**Table of minimum direct gap, electron affinity and ionisation energy for films that contain aluminium**

This entry covers 13 films that contain aluminium. Their minimum direct gap, electron affinity and ionisation energy come from PBE0@PBE calculations run in GPAW. Before these calculations, all structures had been relaxed with PBEsol.

```
crystal	crystal structure	film	minimum direct gap (eV)	electron affinity (eV)	ionisation energy (eV)
AlInAsP(010)	Pm	6.1 Å	1.79	4.347	5.99
Al2AsP(11-20)	R3m	9.9 Å	2.58	4.153	6.28
Al2GaIn3N6(010)	Cm	10.0 Å	2.52	3.938	6.41
AlP(11-20)	wurtzite	5.8 Å	2.95	3.928	6.62
AlGa2AsP2(11-20)	P3m1	7.8 Å	2.86	3.640	6.13
AlInO3(100)	C2/m	6.3 Å	4.99	3.397	8.32
AlGa2N3(11-20)	P3m1	7.9 Å	3.78	3.193	6.90
Al2GaP3(11-20)	P3m1	3.9 Å	3.68	3.175	6.71
AlAs(11-20)	wurtzite	4.0 Å	3.52	3.100	6.53
Al2In2As3P(010)	Cm	4.1 Å	3.27	3.079	6.18
AlBN2(100)	Pmn2_1	4.2 Å	4.33	2.242	6.49
AlN(001)	rock salt	6.1 Å	5.03	1.055	6.08
Li4TaAlO6(010)	Amm2	10.3 Å	6.18	0.833	6.78
```

The minimum direct gap ranges from 1.79 eV for AlInAsP(010) up to 6.18 eV for Li4TaAlO6(010). As a rule, the electron affinity goes down as the minimum direct gap goes up, though not in every case.

AlInO3(100) does not fit this tendency. Its minimum direct gap is larger than that of Al2In2As3P(010) (4.99 eV against 3.27 eV), yet its electron affinity is larger (3.397 eV against 3.079 eV). AlInO3(100) and AlN(001) have nearly the same minimum direct gap (4.99 eV and 5.03 eV) but clearly different electron affinities (3.397 eV and 1.055 eV).